**Table of elastic constant C13 and mean nearest-neighbour distance for crystals of two elements**

The elastic constant C13 and mean nearest-neighbour distance below were calculated for 13 crystals of two elements with RPBE, using SIESTA.

| crystal | C13 (GPa) | mean nearest-neighbour distance (Å) |
|---|---|---|
| GaN (wurtzite) | 67.2 | 1.99 |
| MgSi3 (P-6m2) | 69.8 | 2.68 |
| RhW (P4/mmm) | 189.2 | 2.77 |
| CoAg (WC type) | 58.4 | 2.76 |
| Al2Re (CdI2 type) | 80.6 | 2.66 |
| MgPb3 (P-6m2) | 26.6 | 3.38 |
| MgCd3 (P-6m2) | 33.7 | 3.11 |
| GaP (wurtzite) | 27.1 | 2.42 |
| MgTe (wurtzite) | 21.1 | 2.85 |
| TiC (P6_3/mmc) | 84.9 | 2.10 |
| SiO2 (P4_12_12) | 2.1 | 1.64 |
| AlSb (wurtzite) | 21.0 | 2.72 |
| ZnTe (wurtzite) | 25.0 | 2.71 |

In this table, mean nearest-neighbour distance and elastic constant C13 show no clear relation. RhW (2.77 Å) and AlSb (2.72 Å) hardly differ in mean nearest-neighbour distance, but their elastic constant C13 is 189.2 GPa and 21.0 GPa. RhW tops the table in elastic constant C13 with 189.2 GPa, while SiO2 is at the bottom with 2.1 GPa.